Crystals that contain niobium, calculated volume per atom and density of states near the Fermi level

The table lists 11 crystals that contain niobium with their volume per atom and density of states near the Fermi level, calculated with PBE+D3(BJ) in the unnamed code. The column of mean atomic mass was obtained from the formula alone.

```
crystal            mean atomic mass (u)  volume per atom (Å³)  DOS within 0.2 eV of the Fermi level (states/eV per atom)
YNbTe2Se2 (P-6m2)                  99.2                  26.2                                                      0.964
NbSeS (R3m)                        68.0                  19.7                                                      0.890
NbSbTe4 (P-6m2)                   120.8                  27.7                                                      0.886
NbBiSe4 (P-6m2)                   103.0                  24.1                                                      0.845
NbSbS4 (P-6m2)                     57.2                  20.2                                                      0.644
NbSnSeS3 (P3m1)                    64.5                  20.8                                                      0.521
NbWTe4 (Cm)                       131.2                  24.7                                                      0.520
NbSnSe2S2 (P-6m2)                  72.3                  21.4                                                      0.490
Hf2TaNbGe4 (Pmmm)                 115.2                  17.3                                                      0.468
NbWO4 (P-6m2)                      56.8                  11.9                                                      0.436
NbVSnS6 (Cm)                       50.5                  19.2                                                      0.423
```

The volume per atom of NbSbTe4, 27.7 Å³, is the largest volume per atom in the table. At the other end stands NbWO4 with 11.9 Å³. As a rule, the density of states near the Fermi level rises with the volume per atom in this table. Against the tendency, the density of states near the Fermi level of NbWTe4 is lower than that of NbSeS (0.520 states/eV per atom against 0.890 states/eV per atom), although NbWTe4 has the larger volume per atom (24.7 Å³ against 19.7 Å³).